Computed densities of states near the Fermi level of crystals that contain silicon

The following 8 crystals that contain silicon were calculated with LAK. The program was VASP 6.6.1. The table shows their densities of states near the Fermi level. The crystal structures had been relaxed beforehand with PBEsol. The mean atomic mass depends only on the formula. It is therefore not an outcome of the calculations.

```
crystal	structure	DOS within 0.2 eV of the Fermi level (states/eV per atom)	mean atomic mass (u)
Zr3HfSi4	Pm	0.220	70.56
TaSiC2	P6_3mc	0.302	58.26
TiWSi4	Amm2	0.464	57.34
Ti3PtSi4	Pm	0.550	56.38
MoSiC2	P-4m2	0.673	37.01
Co2Si	P6_3/mmc	0.678	48.65
VCr3Si4	R3	0.791	39.91
V3Si	Pm-3n	1.344	45.23
```

The density of states near the Fermi level spans a range from 0.220 states/eV per atom for Zr3HfSi4 to 1.344 states/eV per atom for V3Si. The density of states near the Fermi level and the mean atomic mass tend to move in opposite directions. Where the density of states near the Fermi level is higher, the mean atomic mass is mostly lower. Compare V3Si and MoSiC2. The density of states near the Fermi level of V3Si is higher, at 1.344 states/eV per atom against 0.673 states/eV per atom. Yet its mean atomic mass is higher: 45.23 u against 37.01 u.